Overview of the calculated formation energy, density and volume per atom of crystals that contain titanium

For 14 crystals that contain titanium, the formation energy, density and volume per atom were calculated with LDA using GPAW 26.7.0, and the results are given in the table. Unlike the other quantities, the mean atomic mass was not calculated but derived from the formula.

```
crystal              formation energy (eV/atom)  density (g/cm³)  mean atomic mass (u)  volume per atom (Å³)
TiRh3 (Cu3Au type)                      -0.6499             11.0                    89                13.457
Ti2Si3Ge (Aem2)                         -0.4122              5.0                    42                14.114
TiW2N3 (P-6m2)                          -1.1316             13.1                    76                 9.637
TiTaMo2 (Pmmm)                          -0.0862             11.3                   105                15.468
Sr2TiNbO6 (P4/mmm)                      -3.4210              5.7                    41                12.048
Ti3Cr3S (Cm)                            -0.2122              6.0                    47                13.156
TiO (P-62m)                             -2.9816              5.4                    32                 9.836
ZrTiCN (P4/mmm)                         -1.5460              6.4                    41                10.731
TiAl5 (R-3c)                            -0.2166              3.2                    30                15.600
Ti6AlSnC2 (Fm-3m)                       -0.6671              5.4                    46                14.115
TiN (rock salt)                         -2.1464              5.6                    31                 9.111
TiTaAlRu (P4mm)                         -0.3216              9.7                    89                15.238
TiInAu2 (Heusler)                       -0.3808             13.4                   139                17.210
Ti4TaNbAl9Mo (Pmmm)                     -0.3496              5.5                    50                15.299
```

Crystals with a higher formation energy tend to have a larger volume per atom as well. One deviation is seen for Ti3Cr3S compared with TiInAu2: the formation energy is higher for Ti3Cr3S (-0.2122 eV/atom) than for TiInAu2 (-0.3808 eV/atom), whereas the volume per atom of Ti3Cr3S (13.156 Å³) is smaller than that of TiInAu2 (17.210 Å³). A mean volume per atom of 9.826 Å³ is obtained for the 3 crystals that contain nitrogen, and one of 14.140 Å³ for the rest.

With LDA, volumes are in general slightly underestimated, so that the densities come out slightly too high.